Calculated quantities: outward shift of the neighbours and gap between filled and empty levels. Set: 10 oxygen vacancies. Method: PBE. Program: unnamed code.

```json
[
  {"crystal": "SiO2", "crystal structure": "C2", "defect": "O vacancy (site 2 of 8), cell of 23 atoms", "mean outward shift of neighbours (Å)": -0.235, "gap between filled and empty levels (eV)": 4.864},
  {"crystal": "Ga3InO6", "crystal structure": "Cm", "defect": "O vacancy (site 2 of 6), cell of 29 atoms", "mean outward shift of neighbours (Å)": -0.192, "gap between filled and empty levels (eV)": 1.946},
  {"crystal": "Zn3CdO4", "crystal structure": "Cm", "defect": "O vacancy (site 8 of 8), cell of 31 atoms", "mean outward shift of neighbours (Å)": -0.157, "gap between filled and empty levels (eV)": 0.656},
  {"crystal": "Al2O3", "crystal structure": "Pbcn", "defect": "O vacancy (site 2 of 2), cell of 39 atoms", "mean outward shift of neighbours (Å)": -0.061, "gap between filled and empty levels (eV)": 3.329},
  {"crystal": "Al3GaO6", "crystal structure": "Cm", "defect": "O vacancy (site 2 of 6), cell of 39 atoms", "mean outward shift of neighbours (Å)": -0.057, "gap between filled and empty levels (eV)": 2.755},
  {"crystal": "Y2O3", "crystal structure": "C2/m", "defect": "O vacancy (site 3 of 5), cell of 29 atoms", "mean outward shift of neighbours (Å)": 0.056, "gap between filled and empty levels (eV)": 1.034},
  {"crystal": "Li2TaNbO6", "crystal structure": "R3", "defect": "O vacancy (site 2 of 2), cell of 39 atoms", "mean outward shift of neighbours (Å)": 0.058, "gap between filled and empty levels (eV)": 0.456},
  {"crystal": "TiO2", "crystal structure": "C2/m", "defect": "O vacancy (site 2 of 4), cell of 35 atoms", "mean outward shift of neighbours (Å)": 0.072, "gap between filled and empty levels (eV)": 0.044},
  {"crystal": "ZrHfSi2O8", "crystal structure": "Pm", "defect": "O vacancy (site 4 of 8), cell of 23 atoms", "mean outward shift of neighbours (Å)": 0.088, "gap between filled and empty levels (eV)": 1.720},
  {"crystal": "TaNbP2O10", "crystal structure": "P4mm", "defect": "O vacancy (site 3 of 4), cell of 27 atoms", "mean outward shift of neighbours (Å)": 0.231, "gap between filled and empty levels (eV)": 0.000}
]
```

A larger gap between filled and empty levels is mostly accompanied by a smaller outward shift of the neighbours. Compare the O vacancy in Al2O3 (gap between filled and empty levels 3.329 eV, outward shift of the neighbours -0.061 Å) with the O vacancy in Ga3InO6 (gap between filled and empty levels 1.946 eV, outward shift of the neighbours -0.192 Å). Here the crystal with the larger gap between filled and empty levels has the larger outward shift of the neighbours. Another exception occurs for the O vacancy in Al3GaO6 relative to the O vacancy in Zn3CdO4. Gap between filled and empty levels: 2.755 eV for the O vacancy in Al3GaO6, 0.656 eV for the O vacancy in Zn3CdO4, so the gap between filled and empty levels of the O vacancy in Al3GaO6 is larger. Outward shift of the neighbours: -0.057 Å for the O vacancy in Al3GaO6, -0.157 Å for the O vacancy in Zn3CdO4, so the outward shift of the neighbours of the O vacancy in Al3GaO6 is larger. Outward shift of the neighbours ranges from -0.235 Å for the O vacancy in SiO2 to 0.231 Å for the O vacancy in TaNbP2O10.